### Minimum direct gaps in a set of crystals that contain tin

For this part of the report we calculated the minimum direct gaps of 9 crystals that contain tin using r2SCAN in GPAW, and the results are collected in the table. We did not relax the structures in this step. They had already been relaxed with PBE+D3(BJ). Unlike the other columns, the mean atomic mass is taken from the formula and not from the calculations.

| crystal | structure | mean atomic mass (u) | minimum direct gap (eV) |
|---|---|---|---|
| ZrSnS4 | P-3m1 | 56 | 1.8 |
| HfSnCl8 | P2 | 58 | 2.8 |
| SnS2 | CdI2 type | 61 | 2.2 |
| Sn5SeS9 | P3m1 | 64 | 1.6 |
| HfSnS4 | P3m1 | 71 | 2.1 |
| HfSnS4 | P-3m1 | 71 | 2.0 |
| Sn2Se3S | P3m1 | 84 | 1.2 |
| GeSnSe4 | C2/m | 85 | 0.5 |
| GeSn2Se6 | P-31m | 87 | 0.7 |

Crystals with a larger minimum direct gap mostly have a lower mean atomic mass. SnS2 and ZrSnS4 depart from this pattern. The minimum direct gap is larger for SnS2 (2.2 eV) than for ZrSnS4 (1.8 eV), yet the mean atomic mass of SnS2, at 61 u, is higher than the 56 u found for ZrSnS4.